Here are 11 films with (10-10) faces with their net spin moment per atom and work function. Every value comes from a PBE calculation in VASP.

| crystal | crystal structure | film | net moment per atom (μB) | work function (eV) |
|---|---|---|---|---|
| Co2Pd(10-10) | CdI2 type | 9.1 Å | 1.3 | 4.652 |
| Zr2VN3(10-10) | – | 8 Å, V at the surface | 0.1 | 3.420 |
| Al2Ru(10-10) | – | 7 Å, Ru at the surface | 0.1 | 4.359 |
| Co(10-10) | hcp | 10.8 Å | 1.7 | 4.711 |
| Fe2Ni(10-10) | P-3m1 | 7.0 Å | 1.9 | 4.699 |
| MnPtTe2(10-10) | P-3m1 | 14.8 Å | 1.0 | 4.660 |
| Co2Rh(10-10) | CdI2 type | 4.5 Å | 1.5 | 4.717 |
| Cr3Ge3Te4S2(10-10) | – | 11 Å, S at the surface | 1.0 | 4.585 |
| FeTe(10-10) | NiAs type | 7.1 Å | 1.1 | 4.502 |
| FeSe(10-10) | NiAs type | 13.3 Å | 1.3 | 5.077 |
| Mn3CdTe4(10-10) | P-3m1 | 7.3 Å | 1.6 | 4.668 |

The largest work function belongs to FeSe(10-10), at 5.077 eV, and the smallest work function to Zr2VN3(10-10), at 3.420 eV. On the whole, the crystals with a larger work function are also the ones with a larger net spin moment per atom. Take FeSe(10-10) and Fe2Ni(10-10): the work function is larger for FeSe(10-10) (5.077 eV against 4.699 eV), but the net spin moment per atom is smaller (1.3 μB against 1.9 μB).